### Crystals of space group P-31m: calculated volume per atom, density and formation energy

The volume per atom, density and formation energy reported here for 10 crystals of space group P-31m are calculated values. I obtained them with PET-OMat-S, as implemented in UPET 0.3.1, and list them in the table. The mean atomic mass column requires no calculation, as it is determined by the formula of each crystal.

| crystal | volume per atom (Å³) | mean atomic mass (u) | density (g/cm³) | formation energy (eV/atom) |
|---|---|---|---|---|
| W2Si | 18.0 | 131.9 | 12.14 | 0.55 |
| Pd2Ir7 | 14.7 | 173.2 | 19.62 | 0.08 |
| Ni2Cu7 | 11.5 | 62.5 | 9.02 | 0.00 |
| Fe2N | 9.3 | 41.9 | 7.51 | −0.08 |
| Zr10Pb7 | 23.9 | 139.0 | 9.67 | −0.27 |
| Mo2N | 12.3 | 68.6 | 9.26 | −0.32 |
| Ta6CN2 | 13.6 | 125.1 | 15.22 | −0.84 |
| V2N | 10.6 | 38.6 | 6.08 | −1.01 |
| CdSn2Cl6 | 29.2 | 62.5 | 3.56 | −1.18 |
| Ti2N | 12.3 | 36.6 | 4.94 | −1.33 |

I find the highest density for Pd2Ir7 (19.62 g/cm³) and the lowest density for CdSn2Cl6 (3.56 g/cm³). Crystals with a higher mean atomic mass tend to have a higher density as well, although the trend is not strict. The trend breaks down for Zr10Pb7 relative to Ta6CN2. Its mean atomic mass is higher, at 139.0 u against 125.1 u, but its density is lower, at 9.67 g/cm³ against 15.22 g/cm³. Despite its heavier atoms, Zr10Pb7 has the lower density, because its atoms take up more room than those of Ta6CN2 (23.9 Å³ against 13.6 Å³ per atom).